The table lists the density and Young's modulus of 9 crystals that contain silver, calculated with r2SCAN in the unnamed plane-wave code.

```
crystal              density (g/cm³)  Young's modulus (GPa)
TaAg3Pt (Cm)                  13.894                    148
TaAg5 (C2/m)                  11.589                    107
Cu2AgRh (P3m1)                10.291                    148
MgAg2 (cubic Laves)            6.890                     72
BaCuAgO2 (C2/c)                6.475                     59
AgPO3 (Fd-3m)                  6.416                    270
Ba2NaCu2AgO4 (P-1)             5.498                     40
YMgAg (P-62m)                  5.215                     46
Li2MgAg (P4/mmm)               3.427                     37
```

Of all entries, AgPO3 has the highest Young's modulus (270 GPa) and Li2MgAg the lowest Young's modulus (37 GPa). Most crystals with a higher density also show a higher Young's modulus. The tendency does not hold for TaAg5 and AgPO3. Although TaAg5 has a higher density, 11.589 g/cm³ against 6.416 g/cm³, its Young's modulus of 107 GPa is lower than the 270 GPa of AgPO3. A similar density does not imply a similar Young's modulus: BaCuAgO2 and AgPO3 have densities of 6.475 g/cm³ and 6.416 g/cm³ but Young's moduli of 59 GPa and 270 GPa.